**Point defects in crystals that contain beryllium: change in volume per atom, distance to the site's neighbours and substitution energy**

I ran PET-OMat-S calculations in UPET for 7 point defects in crystals that contain beryllium. The table gives their change in volume per atom, distance to the site's neighbours and substitution energy.

```
crystal,crystal structure,defect,change in volume (%),mean distance to neighbours (Å),substitution energy (eV)
ZnBeO2,I-42d,"Ag-doped, cell of 40 atoms",1.456,2.2259,3.46
Be2Al3GaO8,Pm,"Cd-doped, cell of 42 atoms",3.337,2.1335,6.94
BeSe,zinc blende,"Ag-doped, cell of 54 atoms",2.128,2.5179,2.25
BePdF6,R-3,"Pt-doped, cell of 32 atoms",0.453,1.9668,-0.38
BeCdSn2P4,I-4,"Ga-doped, cell of 32 atoms",-1.534,2.3903,-0.26
BeSiN2,Pna2_1,"Ge-doped, cell of 32 atoms",1.245,1.8557,2.52
LiBeAs,P4/nmm,"Se-doped, cell of 24 atoms",0.487,2.4093,-0.08
```

Cd-doped Be2Al3GaO8 comes out with the highest substitution energy, 6.94 eV. At the other end is Pt-doped BePdF6, with -0.38 eV. Crystals with a higher substitution energy mostly have a larger change in volume per atom as well. It is a tendency, not a strict rule. Compare Ag-doped ZnBeO2 with Ag-doped BeSe. Ag-doped ZnBeO2 has the higher substitution energy of the two, 3.46 eV against 2.25 eV. Its change in volume per atom is still smaller, 1.456 % against 2.128 %.

These are neutral defects. The energies are given for atoms exchanged with the pure elements.